**Electron affinity, mean nearest-neighbour distance, band gap and surface energy, computed for films with (001) faces that contain oxygen**

Listed here are 8 films with (001) faces that contain oxygen with their electron affinity, mean nearest-neighbour distance, band gap and surface energy. The values come from calculations with r2SCAN, run in VASP.

```
crystal,crystal structure,film,electron affinity (eV),mean nearest-neighbour distance (Å),band gap (eV),surface energy (J/m²)
PbO2(001),rutile,6.8 Å,6.7,2.09,0.38,1.3
MgZnO2(001),I4_1/amd,8.5 Å,2.7,2.10,1.93,0.9
Sc2TaNbO8(001),Immm,3.4 Å,4.1,2.01,2.57,1.1
TaInO4(001),P2/c,10.3 Å,3.7,1.94,3.27,1.5
Ta2O5(001),C2/c,8.0 Å,5.3,1.84,3.42,1.7
HfO2(001),rutile,8.0 Å,1.7,1.99,3.79,2.3
MgHf2O5(001),Cmcm,5.2 Å,1.9,1.92,3.83,2.0
MgO(001),rock salt,12.5 Å,1.1,2.09,4.33,1.1
```

MgO(001) shows the largest band gap in the table (4.33 eV), while PbO2(001) shows the smallest (0.38 eV). Crystals with a larger electron affinity tend to have a smaller band gap. Against the trend, Ta2O5(001) combines a larger electron affinity than MgZnO2(001) (5.3 eV versus 2.7 eV) with a larger band gap (3.42 eV versus 1.93 eV).